Sheets that contain tin: band gap and electron affinity

Listed below are 15 sheets that contain tin. For each, the band gap and electron affinity were calculated with HSE06@PBE, using GPAW. Atomic positions and cells were relaxed beforehand with r2SCAN+D3(BJ).

| crystal | form | band gap (eV) | electron affinity (eV) |
|---|---|---|---|
| SnH4N2F2 | 2 layers | 4.813 | 2.002 |
| GeSnS4 | 3 layers | 2.167 | 4.364 |
| PtSn2S6 | 2 layers | 2.288 | 4.612 |
| PtSnSe2S2 | 3 layers | 1.599 | 4.622 |
| PtSnS4 | 2 layers | 1.842 | 4.798 |
| ZrHfSn2S8 | single layer | 2.252 | 4.923 |
| SnS2 | 2 layers | 2.383 | 4.934 |
| Sn4TeSe4S3 | 2 layers | 1.242 | 5.092 |
| SnPbI6 | single layer | 1.519 | 5.152 |
| SnO2 | single layer | 4.423 | 5.237 |
| ZrSn2S6 | single layer | 1.941 | 5.291 |
| HfSn2S6 | 2 layers | 1.879 | 5.317 |
| GeSn3Se8 | 2 layers | 0.967 | 5.328 |
| HfSn3S8 | 3 layers | 1.733 | 5.553 |
| SnF4 | 4 layers | 5.827 | 6.778 |

In this table, the electron affinity does not follow the band gap in any clear way. The largest electron affinity in the table belongs to SnF4, at 6.778 eV. The smallest belongs to SnH4N2F2, at 2.002 eV.